Here we look at 9 crystals that contain germanium. Their Debye temperature and elastic constant C44 were calculated in UPET 0.3.1 with PET-OMAD-S, and the table below shows the results.

```
crystal             elastic Debye temperature (K)  C44 (GPa)
CsGeI3 (R3m)                               122.91        8.4
GeSnTeSe (P4/mmm)                          219.74       12.0
GePb5C4 (R3m)                              197.12       19.7
SrCuPdGe2 (I-4m2)                          282.80       39.8
Zr4Pt7Ge6 (Im-3m)                          238.84       48.4
Pt2Ge (I4/mmm)                             244.35       54.2
RuGe (CsCl type)                           394.83       66.8
Pt3Ge (Cu3Au type)                         251.36       71.3
PdWGe (P-62m)                              328.09       97.2
```

If you plot the Debye temperature against the elastic constant C44, most points follow a rising trend, so a higher elastic constant C44 usually means a higher Debye temperature. Not every pair follows the trend. Compare Pt2Ge and SrCuPdGe2: the elastic constant C44 is 54.2 GPa for Pt2Ge and 39.8 GPa for SrCuPdGe2, while the Debye temperature is 244.35 K and 282.80 K, so here the Debye temperature is lower for the crystal whose elastic constant C44 is higher.